# Gallium-doped crystals and their distance to the site's neighbours, substitution energy and gap between filled and empty levels

I ran 6 gallium-doped crystals through the unnamed code at the HSE06 level. The table gives their distance to the site's neighbours, substitution energy and gap between filled and empty levels.

<table>
<tr><th>crystal</th><th>crystal structure</th><th>defect</th><th>mean distance to neighbours (Å)</th><th>substitution energy (eV)</th><th>gap between filled and empty levels (eV)</th></tr>
<tr><td>ZnAg2GeTe4</td><td>I-4</td><td>Ga-doped, cell of 32 atoms</td><td>2.6286</td><td>-0.30</td><td>0.00</td></tr>
<tr><td>ZnGeO3</td><td>R3c</td><td>Ga-doped, cell of 40 atoms</td><td>1.9427</td><td>0.94</td><td>0.00</td></tr>
<tr><td>Zn4BeTe2Se3</td><td>Imm2</td><td>Ga-doped, cell of 30 atoms</td><td>2.6580</td><td>1.67</td><td>0.00</td></tr>
<tr><td>InAs</td><td>wurtzite</td><td>Ga-doped, cell of 36 atoms</td><td>2.5015</td><td>-0.07</td><td>0.43</td></tr>
<tr><td>Y2C3N6</td><td>C2/m</td><td>Ga-doped, cell of 33 atoms</td><td>1.7230</td><td>3.87</td><td>0.90</td></tr>
<tr><td>Sc6TeO12</td><td>R-3</td><td>Ga-doped, cell of 38 atoms</td><td>2.0780</td><td>5.09</td><td>5.40</td></tr>
</table>

Ga-doped ZnAg2GeTe4 has the lowest substitution energy here, -0.30 eV. At the other end is Ga-doped Sc6TeO12, with 5.09 eV. If you sort by substitution energy, the gap between filled and empty levels mostly rises along with it. A higher substitution energy tends to mean a larger gap between filled and empty levels.

Ga-doped Zn4BeTe2Se3 and Ga-doped InAs go against this. Ga-doped Zn4BeTe2Se3 has the higher substitution energy of the two (1.67 eV against -0.07 eV), but its gap between filled and empty levels is smaller: 0.00 eV against 0.43 eV. Of these crystals, 3 contain zinc. Their mean substitution energy is 0.77 eV, against 2.96 eV for the rest.

The energies are for neutral defects, with atoms exchanged with the pure elements.